The following values of the formation energy, density, maximum atomic spin moment and volume per atom refer to 8 crystals of space group P-4m2 and were obtained from PBE calculations performed with VASP 6.6.1.

```
crystal,formation energy (eV/atom),density (g/cm³),max. spin moment of an atom (μB),volume per atom (Å³)
Mn2Ni3Au3,-0.07,12.757,3.9,14.27
Na2MnZnAs2,-0.41,4.256,3.8,20.56
Na2MnZnBi2,-0.15,6.156,3.9,26.27
LaGdPt2Bi2,-1.02,11.252,6.8,27.16
FeNi3CuPt3,-0.15,13.987,3.0,13.07
MnCo4Ni3,0.00,8.720,3.0,11.11
Fe2Co3Pd3,0.00,9.738,3.1,12.95
HfFeNi,-0.38,11.632,1.7,13.94
```

In general, a larger volume per atom goes together with a lower formation energy in this set, although the relation is not strict. The tendency does not hold for Mn2Ni3Au3 and FeNi3CuPt3. With a volume per atom of 14.27 Å³, Mn2Ni3Au3 exceeds FeNi3CuPt3 (13.07 Å³) in this respect, but its formation energy of -0.07 eV/atom is higher than that of FeNi3CuPt3, which is -0.15 eV/atom.